**Calculated lattice parameter a and density of crystals with the fluorite structure**

Below are lattice parameter a and density of 7 crystals with the fluorite structure, calculated with vdW-DF-cx using SIESTA. The mean atomic mass follows directly from each formula and is not a result of the calculations.

```
crystal   a (Å)  density (g/cm³)  mean atomic mass (u)
SnCl2    6.8487            3.921                    63
NiCl2    6.0178            3.950                    43
ZrS2     6.2232            4.281                    52
SrF2     5.7748            4.333                    42
VH2      4.1790            4.820                    18
ZrSe2    6.5727            5.829                    83
ZrO2     5.0866            6.219                    41
```

At the top of the range in lattice parameter a stands SnCl2 with 6.8487 Å. At the bottom stands VH2 with 4.1790 Å. Crystals with a higher mean atomic mass mostly have a larger lattice parameter a as well. Compare ZrSe2 with SnCl2. ZrSe2 has the higher mean atomic mass, 83 u against 63 u, and still its lattice parameter a of 6.5727 Å is smaller than the 6.8487 Å of SnCl2. In ZrO2 5.0866 Å, ZrS2 6.2232 Å, ZrSe2 6.5727 Å, only one element changes, going down a group, and the lattice parameter a increases every time.